**Values of Young's modulus and maximum zone-centre phonon frequency without LO shift in crystals that contain indium**

What follows is a table of Young's modulus and maximum zone-centre phonon frequency without LO shift for 10 crystals that contain indium, computed with LDA in CP2K.

| crystal | structure | Young's modulus (GPa) | max. phonon at Γ, no LO shift (cm⁻¹) |
|---|---|---|---|
| InAgSe2 | P3m1 | 30.42 | 221.6 |
| In4TeSe2S | P3m1 | 38.32 | 252.2 |
| InBiSe3 | C2/m | 50.28 | 193.8 |
| GaInS2 | P-6m2 | 50.79 | 343.5 |
| InS | C2/m | 54.66 | 298.9 |
| In2BiAs | I-42d | 56.95 | 215.2 |
| In2AsP | I-42d | 79.16 | 325.9 |
| Al2InSbAs2 | Imm2 | 85.93 | 351.1 |
| Al2InAs2P | I-4m2 | 98.15 | 405.5 |
| Sc2AlInN4 | P2/m | 340.81 | 697.2 |

- As a rough guide, the crystals whose Young's modulus is higher are mostly also the ones whose maximum zone-centre phonon frequency without LO shift is higher.
- Compare InBiSe3 with InAgSe2: the Young's modulus is 50.28 GPa for InBiSe3 and 30.42 GPa for InAgSe2, so InBiSe3 has the higher Young's modulus. Even so, its maximum zone-centre phonon frequency without LO shift of 193.8 cm⁻¹ is lower than the 221.6 cm⁻¹ of InAgSe2.
- A further case is In2BiAs compared with In4TeSe2S. Its Young's modulus is higher, 56.95 GPa rather than 38.32 GPa, while its maximum zone-centre phonon frequency without LO shift is lower, 215.2 cm⁻¹ rather than 252.2 cm⁻¹.